## Computed electron affinity, ionisation energy and minimum direct gap of films with (100) faces that contain oxygen

For 15 films with (100) faces that contain oxygen, electron affinity, ionisation energy and minimum direct gap were calculated with HSE06@PBE in GPAW. The table sums up what came out. Before these calculations, the structures were relaxed with a different method, PBE.

| crystal | crystal structure | film | electron affinity (eV) | ionisation energy (eV) | minimum direct gap (eV) |
|---|---|---|---|---|---|
| SiO2(100) | P4_32_12 | 5.1 Å | 2.468 | 9.9 | 7.504 |
| ZrHfO4(100) | I-4m2 | 8.1 Å | 2.093 | 8.0 | 6.224 |
| ZrGeO4(100) | I-4m2 | 3.9 Å | 4.138 | 9.0 | 4.934 |
| CsLiTeO4(100) | I-4 | 6.0 Å | 2.742 | 7.7 | 4.925 |
| AlGaO3(100) | C2/m | 6.0 Å | 3.756 | 8.6 | 4.825 |
| Ta2O5(100) | Cmmm | 5.8 Å | 3.179 | 7.3 | 4.677 |
| Mg3ZnO4(100) | I4/mmm | 6.4 Å | 2.306 | 6.2 | 4.520 |
| CsNa2BO3(100) | Pmmn | 11.7 Å | 1.542 | 5.4 | 3.916 |
| AlGa2InO6(100) | – | 12 Å, In at the surface | 3.989 | 7.8 | 3.816 |
| HgWTeO6(100) | P-42_1m | 8.0 Å | 4.853 | 8.6 | 3.770 |
| GeO2(100) | Pbcn | 8.8 Å | 6.473 | 9.7 | 3.414 |
| ZnO(100) | P4_2/mnm | 11.2 Å | 4.588 | 7.2 | 2.652 |
| ZnSnO3(100) | C2/m | 6.3 Å | 5.410 | 7.6 | 2.210 |
| PbSbBrO2(100) | I4mm | 5.9 Å | 3.926 | 5.9 | 2.200 |
| GeSnO4(100) | Cmmm | 13.1 Å | 7.220 | 9.3 | 2.132 |

In most cases a larger minimum direct gap goes along with a smaller electron affinity. ZrGeO4(100) goes against this: its minimum direct gap is larger than that of CsNa2BO3(100) (4.934 eV against 3.916 eV), yet its electron affinity is larger (4.138 eV against 1.542 eV). Of all the crystals listed, SiO2(100) has the largest minimum direct gap (7.504 eV) and GeSnO4(100) the smallest (2.132 eV).